Calculated density, band gap and lattice parameter c of crystals of space group R-3

The density, band gap and lattice parameter c in this table were calculated for 6 crystals of space group R-3 with LDA+U. The calculations were run in SIESTA. The column for mean atomic mass needs no calculation, since it follows from the chemical formula.

| crystal | mean atomic mass (u) | density (g/cm³) | band gap (eV) | c (Å) |
|---|---|---|---|---|
| TiZnO3 | 32.2 | 5.32 | 3.25 | 13.631 |
| MgSnO3 | 38.2 | 5.64 | 2.60 | 13.954 |
| ZrZnO3 | 40.9 | 6.06 | 3.95 | 13.735 |
| HfZnO3 | 58.4 | 8.79 | 4.29 | 13.737 |
| MgTiO3 | 24.0 | 3.93 | 3.84 | 13.754 |
| CaMgC2O6 | 18.4 | 3.01 | 4.93 | 15.434 |

At 8.79 g/cm³, the density of HfZnO3 is the highest listed here. The lowest value, 3.01 g/cm³, is that of CaMgC2O6. The order of the crystals by mean atomic mass matches their order by density in every position. For TiZnO3 5.32 g/cm³, ZrZnO3 6.06 g/cm³, HfZnO3 8.79 g/cm³, where a single element moves down its group, the density rises from each crystal to the next. The 3 crystals that contain zinc have a mean density of 6.72 g/cm³, and the others one of 4.19 g/cm³.